We calculated the density of states near the Fermi level and lattice parameter c of 12 crystals of space group P2/m that contain tellurium with PBE+D3(BJ) in GPAW. The table gives the values.

| crystal | DOS within 0.2 eV of the Fermi level (states/eV per atom) | c (Å) |
|---|---|---|
| In4Te3S3 | 0.196 | 9.538 |
| ZrHfTe2Se2 | 0.209 | 6.590 |
| ZrPtTe2Se2 | 0.323 | 6.716 |
| PtSnTe4 | 0.369 | 7.249 |
| HfPtTe4 | 0.376 | 6.672 |
| ZrTiTe4 | 0.379 | 6.570 |
| NbAlTe4 | 0.416 | 6.877 |
| NiPdTe4 | 0.486 | 6.861 |
| VPtTe4 | 0.581 | 6.842 |
| NiSbTe4 | 0.590 | 7.394 |
| TaPtTe4 | 0.604 | 6.963 |
| NbPtTe4 | 0.641 | 6.995 |

In this set, the density of states near the Fermi level was highest for NbPtTe4, with 0.641 states/eV per atom, and lowest for In4Te3S3, with 0.196 states/eV per atom. The values did not reveal any clear link between the lattice parameter c and the density of states near the Fermi level. Along VPtTe4 0.581 states/eV per atom, NbPtTe4 0.641 states/eV per atom, TaPtTe4 0.604 states/eV per atom, where only one element changed, going down its group, the density of states near the Fermi level showed no steady rise or fall.